The 7 films with (100) faces in the table below were treated with vdW-DF-C09 in SIESTA 5.4.2, and their calculated density of states near the Fermi level and work function are listed.

```
crystal           crystal structure                     film  DOS within 0.2 eV of the Fermi level (states/eV per atom)  work function (eV)
La3ZnAl2Ga3(100)                  –  13 Å, Zn at the surface                                                        0.9               2.805
ZrMoTe8(100)                   P422                    6.5 Å                                                        0.8               4.846
V5S2O8(100)                       –   11 Å, S at the surface                                                        0.5               5.704
La3Al2Ga3In(100)                  –  13 Å, In at the surface                                                        0.9               3.146
V5Se2O8(100)                      –  11 Å, Se at the surface                                                        0.5               5.194
Ni2Pt(100)                     Immm                    4.0 Å                                                        1.9               4.557
VO2(100)                          –   11 Å, O at the surface                                                        0.5               5.648
```

- At 5.704 eV, the work function of V5S2O8(100) is the largest in the set. The smallest value, 2.805 eV, belongs to La3ZnAl2Ga3(100).
- The density of states near the Fermi level broadly decreases as the work function increases across the table.
- This tendency is not without exceptions. Ni2Pt(100) has a larger work function than La3ZnAl2Ga3(100) (4.557 eV against 2.805 eV), yet its density of states near the Fermi level is higher (1.9 states/eV per atom against 0.9 states/eV per atom).
- The 3 crystals that contain vanadium have a mean work function of 5.515 eV, compared with 3.839 eV for the remainder.